Bulk modulus, minimum direct gap, elastic constant C33 and shear modulus of crystals of space group P6_3mc

Calculations with PBEsol in the unnamed code provide the bulk modulus, minimum direct gap, elastic constant C33 and shear modulus of 11 crystals of space group P6_3mc, which are given in the table below.

```
crystal   bulk modulus (GPa)  minimum direct gap (eV)  C33 (GPa)  shear modulus (GPa)
Zn3HgTe4                  48                     0.66         93                 20.6
CaInAsO                   60                     0.76         82                 30.1
Zn2HgTe3                  46                     0.26         92                 19.1
NaZnP                     42                     0.63         56                 18.0
CaHgSO                    69                     0.75        104                 20.4
ScAuC                    133                     0.49        146                 52.9
AlGaInP3                  78                     1.01        165                 40.9
CaGaAsO                   67                     1.62         96                 37.8
Zn2CdS3                   70                     1.47        136                 26.3
CaAlAsO                   72                     2.32        108                 43.0
Zn2CdTe3                  46                     0.85         92                 19.2
```

In general, a higher elastic constant C33 goes together with a higher bulk modulus. Not every pair follows this pattern. For Zn2HgTe3 the elastic constant C33 is 92 GPa and for CaInAsO it is 82 GPa, so Zn2HgTe3 has the higher elastic constant C33, yet the bulk modulus of Zn2HgTe3, 46 GPa, is lower than the 60 GPa of CaInAsO. AlGaInP3 shows the highest elastic constant C33 in the table (165 GPa), while the lowest belongs to NaZnP (56 GPa).